This table summarises the elastic constant C12, elastic constant C33 and density of 16 crystals of two elements. Each value comes from a PBE calculation run in CP2K.

```
crystal  structure  C12 (GPa)  C33 (GPa)  density (g/cm³)
TaN      NiAs type        220      649.2             15.0
NbRe2       I4/mmm        215      446.4             16.2
Re3W        P4/mmm        201      455.1             20.3
TaN        WC type        197      829.2             14.9
CuIr       WC type        192      348.9             15.6
WN2          P-6m2        180      970.4             12.2
Al2O3          R-3        116      329.6              3.7
CaSi2       P6/mmm        107       83.6              2.6
CrSi2       P6_222         65      407.1              5.1
Ge3C         P-4m2         47      162.8              5.4
CaH2        rutile         37      102.3              1.5
SiGe7         P3m1         34      143.0              4.7
Ge3Sn        P-6m2         31      115.5              5.1
GaPb4       I4/mmm         31       38.5             10.0
Bi5Sb3         R3m         24       29.8              8.2
Bi4As       I4/mmm         14       44.6             10.0
```

In terms of elastic constant C12, the extremes are TaN (NiAs type) (220 GPa) and Bi4As (14 GPa). There is a broad tendency for a higher elastic constant C33 to go with a higher elastic constant C12. WN2 and NbRe2 go against this tendency. WN2 has the higher elastic constant C33 (970.4 GPa against 446.4 GPa), yet its elastic constant C12 is lower (180 GPa against 215 GPa). A second departure from the trend is found for SiGe7 and CaSi2. Although the elastic constant C33 of SiGe7 is higher (143.0 GPa compared with 83.6 GPa), its elastic constant C12 is lower, at 34 GPa against 107 GPa for CaSi2. For the 3 entries that contain nitrogen, the mean elastic constant C12 comes to 199 GPa. For all other entries it is 86 GPa.

As PBE generally overestimates volumes slightly, the densities it gives are usually a little low.